## Calculated densities of states near the Fermi level of crystals that contain silicon

This page gathers densities of states near the Fermi level for 8 crystals that contain silicon. None of these numbers are measured. They come from LDA calculations run in PySCF 2.15.1. We list the mean atomic mass for reference. It is obtained from the formula alone.

| crystal | structure | DOS within 0.2 eV of the Fermi level (states/eV per atom) | mean atomic mass (u) |
|---|---|---|---|
| CoNiRuSi6 | P3m1 | 0.35 | 43 |
| NiPdRuSi6 | P3m1 | 0.25 | 48 |
| NiPtRuSi6 | P3m1 | 0.26 | 58 |
| BaSi2 | P6/mmm | 0.50 | 64 |
| TaMoSi3Ge | P4mm | 0.23 | 72 |
| WMoSi3Ge | P4mm | 0.09 | 73 |
| PdPtSi2 | P2_1/m | 0.24 | 89 |
| Hf2Si | I4/mcm | 0.39 | 128 |

The highest density of states near the Fermi level in the table belongs to BaSi2 (0.50 states/eV per atom). The lowest density of states near the Fermi level belongs to WMoSi3Ge (0.09 states/eV per atom). Sorting by density of states near the Fermi level does not bring any clear order into mean atomic mass for this set.